Crystals of space group P6_3/mmc: calculated volume per atom and electronic permittivity

This table collects the calculated volume per atom and electronic permittivity of 10 crystals of space group P6_3/mmc. Quantum ESPRESSO serves for all calculations, which use PBE.

```
crystal  volume per atom (Å³)  electronic relative permittivity
RbF                      28.5                             1.859
RbMgCl3                  28.2                             2.570
CaS                      28.3                             3.999
PbClF                    21.9                             4.536
YCuO2                    15.6                             4.913
YAuO2                    16.9                             5.429
GaCuO2                   11.4                             5.886
CuScO2                   13.0                             5.915
Li3As                    16.1                             7.554
LiNbO2                    9.7                             8.595
```

A higher electronic permittivity mostly goes with a smaller volume per atom in this set. Li3As and GaCuO2 illustrate a departure: the electronic permittivity is 7.554 for Li3As and 5.886 for GaCuO2, but the volume per atom of Li3As (16.1 Å³) is larger than that of GaCuO2 (11.4 Å³). Averaged over the 5 crystals that contain oxygen, the electronic permittivity is 6.148. The other crystals give a mean of 4.104.